We calculated the mean nearest-neighbour distance and effective electron mass for 12 crystals of two elements with optB88-vdW in CP2K 2026.2, and the results are listed below. The mean atomic mass only depends on which atoms are in the formula, so it is not part of the calculated results.

```
crystal	structure	mean nearest-neighbour distance (Å)	mean atomic mass (u)	electron mass (mₑ)
ZrO2	Pbcn	2.05	41.1	1.645
PtS2	CdI2 type	2.42	86.4	0.283
CaH2	Pnma	2.28	14.0	0.764
CsBr	CsCl type	3.74	106.4	0.304
SnO2	C2/c	1.99	50.2	0.284
WTe2	P6_3/mmc	2.77	146.3	0.466
SnCl4	P2/c	2.43	52.1	0.669
SnO2	Pbcn	2.07	50.2	0.142
SF6	Im-3m	1.61	20.9	1.048
BaS	rock salt	3.21	84.7	0.433
Cu3P	ReO3 type	2.21	55.4	0.309
TiO2	P2_1/c	1.92	26.6	1.996
```

As a general tendency, the mean atomic mass is higher where the mean nearest-neighbour distance is larger. The trend is not followed by CaH2 and SnO2 (C2/c). The mean nearest-neighbour distance of CaH2 is larger (2.28 Å, against 1.99 Å for SnO2 (C2/c)), while the mean atomic mass of CaH2, at 14.0 u, is lower than the 50.2 u of SnO2 (C2/c). Of all the crystals in the table, CsBr has the largest mean nearest-neighbour distance, 3.74 Å, and SF6 has the smallest, 1.61 Å.